**Calculated maximum gap near the Fermi level and substitution energy across point defects in crystals that contain zinc**

We run GPAW with PBEsol on 12 point defects in crystals that contain zinc and report their calculated maximum gap near the Fermi level and substitution energy in the table.

```
crystal     crystal structure                                                               defect  max. gap near the Fermi level (eV)  substitution energy (eV)
Mg5ZnO6                  Cmmm                                           Bi-doped, cell of 24 atoms                                 1.9                      7.66
MgZnSe2                  P3m1  P-doped, −0.8% biaxial strain in the (0001) plane, cell of 36 atoms                                 1.6                      2.27
Zn3Cd2S5                  R3m                                           Cu-doped, cell of 30 atoms                                 1.2                      1.72
ZnS                       R3m                                           Cu-doped, cell of 30 atoms                                 1.8                      1.69
ZnCu2SiSe4                I-4                                           Bi-doped, cell of 32 atoms                                 0.3                      1.41
Zn6TeSeS4                  R3                                           Al-doped, cell of 24 atoms                                 1.3                      1.04
ZnGeP2                  I-42d                                           Cu-doped, cell of 40 atoms                                 0.9                      0.76
Zn3HgS4                 P-4m2  Cu-doped, +1.2% biaxial strain in the (001) plane, cell of 32 atoms                                 1.1                      0.38
ZnCd4Te5                  R3m                                           Br-doped, cell of 30 atoms                                 0.4                      0.36
Li4Zn4As3P              P-43m                                           Cd-doped, cell of 24 atoms                                 0.7                      0.24
Zn4SeS3                 P-43m                                           Mg-doped, cell of 32 atoms                                 1.8                     -1.07
Mg3ZnGe2O8               R-3m                                           Si-doped, cell of 28 atoms                                 2.6                     -2.83
```

In this table, the substitution energy and the maximum gap near the Fermi level show no clear relation. The table places Bi-doped Mg5ZnO6 at the top in substitution energy, with 7.66 eV, and Si-doped Mg3ZnGe2O8 at the bottom, with -2.83 eV.

All defects here carry no charge. Their energies assume that atoms are exchanged with the pure elements.